Calculated values of the ionisation energy and band gap are presented for 18 films that contain indium. The calculations were carried out with GPAW at the WC level. Prior to these calculations, all structures were relaxed using r2SCAN.

```
crystal,crystal structure,film,ionisation energy (eV),band gap (eV)
GaIn2SbAs2(010),Imm2,19.3 Å,4.55,0.288
Ga3In2Sb5(100),Imm2,6.7 Å,4.59,0.240
In2AgAsSe2(100),I-4m2,4.3 Å,4.60,0.281
InSb(11-20),wurtzite,9.2 Å,4.70,1.081
InAs(001),Pa-3,11.1 Å,4.71,0.418
Al2InSb3(100),I-4m2,11.1 Å,4.73,0.533
Al4InSb4P(100),I-4,14.4 Å,4.81,0.517
InAlSb2(11-20),P3m1,8.9 Å,4.94,1.040
GaIn2P3(010),Imm2,18.2 Å,5.01,0.974
In3AsP2(11-20),P3m1,8.4 Å,5.12,1.089
Ga2InAs2P(100),Imm2,8.1 Å,5.13,1.147
Ga2In3As5(100),Imm2,4.2 Å,5.14,1.607
GaInAsN(11-20),P3m1,3.8 Å,5.30,1.905
GaInP2(11-20),P3m1,10.0 Å,5.31,1.383
Ga2InP3(110),Cmc2_1,11.6 Å,5.38,1.500
Al3InN4(010),Cm,8.0 Å,5.41,1.577
AlInAsP(100),Pmn2_1,6.1 Å,5.43,0.709
AgInTe2(110),I-42d,4.5 Å,5.50,1.657
```

Of the crystals considered, AgInTe2(110) has the highest ionisation energy, at 5.50 eV, whereas GaIn2SbAs2(010) has the lowest, at 4.55 eV. On the whole, the data show a positive tendency, with a larger band gap mostly found alongside a higher ionisation energy. One exception is AlInAsP(100) relative to Ga2InAs2P(100). The ionisation energy is 5.43 eV for AlInAsP(100) and 5.13 eV for Ga2InAs2P(100), but the band gap of AlInAsP(100), 0.709 eV, is smaller than the 1.147 eV of Ga2InAs2P(100). Despite an almost identical ionisation energy, at 5.41 eV for Al3InN4(010) and 5.43 eV for AlInAsP(100), the two crystals differ markedly in band gap: 1.577 eV against 0.709 eV. A mean ionisation energy of 4.72 eV is obtained for the 6 crystals that contain antimony, as opposed to 5.17 eV for the rest of the set.